The table below holds the elastic constant C33 and bulk modulus of 10 crystals of space group P4_2/mnm. All values were calculated with PET-OMat-S in UPET.

| crystal | C33 (GPa) | bulk modulus (GPa) |
|---|---|---|
| Tl3Ru | 88 | 66.66 |
| Li2CrF6 | 98 | 50.06 |
| ZnSe | 103 | 51.60 |
| ZnS | 131 | 64.18 |
| MgO | 201 | 106.01 |
| ZnO | 213 | 120.03 |
| V2Al | 216 | 146.89 |
| Ta2PtO6 | 294 | 183.25 |
| Ta2PdO6 | 316 | 188.40 |
| Ta2ZnO6 | 344 | 182.27 |

At the extremes of elastic constant C33 stand Ta2ZnO6 with 344 GPa and Tl3Ru with 88 GPa. As a tendency, crystals whose bulk modulus is higher also have a higher elastic constant C33. The tendency does not hold for Tl3Ru and ZnSe: the bulk modulus of Tl3Ru is higher (66.66 GPa against 51.60 GPa), but its elastic constant C33, 88 GPa, is lower than that of ZnSe, 103 GPa.